# The volume per atom, density and estimated Vickers hardness of crystals of space group Imm2 that contain antimony

The following table lists 8 crystals of space group Imm2 that contain antimony together with their volume per atom, density and estimated Vickers hardness, values that were obtained from SevenNet-0 calculations carried out in SevenNet.

```
crystal     volume per atom (Å³)  density (g/cm³)  estimated Vickers hardness (GPa)
GaIn4Sb4As                 33.74             5.37                               2.0
Ga2InSb3                   32.16             5.33                               2.1
Al2B3Sb5                   22.15             5.21                               4.2
In3Sb2P                    32.99             5.19                               1.9
In3SbAsP                   30.59             5.18                               2.2
AlGa3InSb5                 31.37             5.08                               2.2
AlIn2SbAs2                 29.63             4.93                               2.6
Al4BSb2As3                 23.34             4.18                               4.3
```

The highest estimated Vickers hardness in the table is found for Al4BSb2As3, namely 4.3 GPa, and the lowest for In3Sb2P, namely 1.9 GPa. In most cases, a crystal whose volume per atom is larger than that of another has the lower estimated Vickers hardness of the two, though some pairs depart from this pattern. An exception can be seen in GaIn4Sb4As compared with In3Sb2P, since GaIn4Sb4As has a larger volume per atom (33.74 Å³ as opposed to 32.99 Å³) but a higher estimated Vickers hardness (2.0 GPa as opposed to 1.9 GPa). For the 4 crystals that contain aluminium, the estimated Vickers hardness averages 3.3 GPa, whereas for the remaining crystals it averages 2.0 GPa.

The calculations do not indicate whether every crystal listed here can be made, and some of them are so far known only on paper.